We calculated the degree of spin polarisation near the Fermi level, maximum atomic spin moment and density of states near the Fermi level of 6 crystals of three elements with BLYP, using Quantum ESPRESSO 7.5. The results are collected in the table. All structures come from a preceding relaxation carried out with PBE.

```
crystal  structure  degree of spin polarisation (%)  max. spin moment of an atom (μB)  DOS within 0.2 eV of the Fermi level (states/eV per atom)
Na2VF6       P-31m                           100.00                             0.793                                                        0.7
TiAl2Co       P3m1                            29.81                             0.546                                                        0.8
Na2VF6       P-3m1                           100.00                             0.786                                                        0.7
MgFeO3         R-3                           100.00                             1.605                                                        0.6
TiIrO3         R3c                            68.24                             0.408                                                        0.6
NbCo6Mo      P-6m2                             9.61                             0.349                                                        0.9
```

In most cases, the crystals with a higher density of states near the Fermi level are those with a lower degree of spin polarisation near the Fermi level. Compare Na2VF6 (P-31m) with TiIrO3. The density of states near the Fermi level of Na2VF6 (P-31m) is higher (0.7 states/eV per atom against 0.6 states/eV per atom), while its degree of spin polarisation near the Fermi level is higher (100.00 % against 68.24 %), contrary to the tendency.